For 14 crystals that contain nickel we calculated the formation energy and density with PBE in the unnamed plane-wave code, and the results are in the table below. The mean atomic mass in the table comes straight from the formula, not from the calculations.

| crystal | structure | mean atomic mass (u) | formation energy (eV/atom) | density (g/cm³) |
|---|---|---|---|---|
| Sr2NiTeO6 | P4/mbm | 45.75 | -1.74 | 5.822 |
| NiSi | Pmmn | 43.39 | -0.45 | 6.155 |
| TiNi2PtSi4 | Pm | 59.08 | -0.43 | 7.011 |
| Ni8Si3Ge5 | Pm | 57.31 | -0.37 | 7.233 |
| CoNiAsP | P3m1 | 55.88 | -0.34 | 7.026 |
| Co5Ni3Si2Ge2 | Pmm2 | 56.01 | -0.29 | 8.256 |
| Ga4Ni3 | C2/m | 65.00 | -0.28 | 7.291 |
| Nb3CoNi7 | Cm | 68.05 | -0.27 | 8.979 |
| Cr2NiTe4 | C2/m | 96.16 | -0.16 | 7.050 |
| Fe3NiSb3As5 | Pm | 80.51 | -0.14 | 7.647 |
| CsNiAs2Te7 | C2 | 112.24 | -0.12 | 5.155 |
| FeCo7Ni8 | Fmmm | 58.62 | -0.01 | 8.877 |
| NiPd | CsCl type | 82.56 | 0.07 | 10.295 |
| CoNiCu | Fmm2 | 60.39 | 0.13 | 8.820 |

In terms of formation energy, Sr2NiTeO6 sits at the low end with -1.74 eV/atom and CoNiCu at the high end with 0.13 eV/atom. There is a rough trend that the formation energy is higher where the mean atomic mass is higher. Cr2NiTe4 and CoNiCu do not follow this. The mean atomic mass of Cr2NiTe4 is higher (96.16 u versus 60.39 u), but its formation energy of -0.16 eV/atom is lower than the 0.13 eV/atom of CoNiCu. Nb3CoNi7 and FeCo7Ni8 are a further case. With a mean atomic mass of 68.05 u against 58.62 u, Nb3CoNi7 has the higher mean atomic mass, and still its formation energy is lower: -0.27 eV/atom for Nb3CoNi7, -0.01 eV/atom for FeCo7Ni8.

A word of caution: some of these crystals exist only on paper, and calculations of this kind can't tell us which ones can be made.